### Ionisation energy, electron affinity and minimum direct gap for a set of films with (100) faces

Given below are ionisation energy, electron affinity and minimum direct gap of 16 films with (100) faces, as calculated with HSE06 using VASP 6.6.1. Relaxation of the structures was done earlier, with PBEsol, a different method.

| crystal | crystal structure | film | ionisation energy (eV) | electron affinity (eV) | minimum direct gap (eV) |
|---|---|---|---|---|---|
| BaCdAsF(100) | P4/nmm | 8.8 Å | 3.93 | 2.305 | 1.622 |
| Al2GaAs3(100) | I-4m2 | 8.0 Å | 5.69 | 3.934 | 2.317 |
| RbAuS(100) | – | 10 Å, Au at the surface | 4.83 | 1.923 | 2.919 |
| HfTiO4(100) | C2 | 7.3 Å | 8.74 | 3.977 | 4.762 |
| SiGe(100) | I-4m2 | 7.9 Å, H-capped | 4.98 | 3.142 | 1.840 |
| LiMgAs(100) | P4/nmm | 11.8 Å | 3.81 | 3.571 | 0.627 |
| ZrGeO4(100) | I-4m2 | 5.7 Å | 7.50 | 3.190 | 4.440 |
| AlGa2Sb3(100) | Imm2 | 6.5 Å | 4.96 | 4.703 | 0.882 |
| YSc2InN4(100) | I4/mmm | 11.6 Å | 4.30 | 2.279 | 2.078 |
| Si2Ge3Sn(100) | I-4m2 | 8.1 Å, H-capped | 4.76 | 3.217 | 1.538 |
| Pb2SeS(100) | P4/nmm | 4.3 Å | 5.24 | 2.999 | 2.390 |
| ZrTiO4(100) | I-4m2 | 3.9 Å | 8.24 | 2.888 | 5.627 |
| GeSnO4(100) | Cmmm | 6.5 Å | 9.40 | 6.735 | 2.678 |
| Mg4CdS5(100) | I-4m2 | 8.1 Å | 6.82 | 3.125 | 3.693 |
| AlInBAs3(100) | Imm2 | 3.8 Å | 4.84 | 3.559 | 1.284 |
| MgGeO3(100) | C2/m | 12.4 Å | 9.21 | 4.460 | 4.843 |

GeSnO4(100) has the highest ionisation energy in the table, at 9.40 eV. LiMgAs(100) has the lowest, at 3.81 eV. A tendency is seen: as the ionisation energy rises, the minimum direct gap mostly rises with it. The trend is not followed by AlGa2Sb3(100) and YSc2InN4(100). The ionisation energy of AlGa2Sb3(100) is higher (4.96 eV, against 4.30 eV for YSc2InN4(100)), while the minimum direct gap of AlGa2Sb3(100), at 0.882 eV, is smaller than the 2.078 eV of YSc2InN4(100). Another exception is given by Al2GaAs3(100) and RbAuS(100). The ionisation energy of Al2GaAs3(100) is higher, at 5.69 eV against 4.83 eV, but its minimum direct gap of 2.317 eV is smaller than that of RbAuS(100), which is 2.919 eV.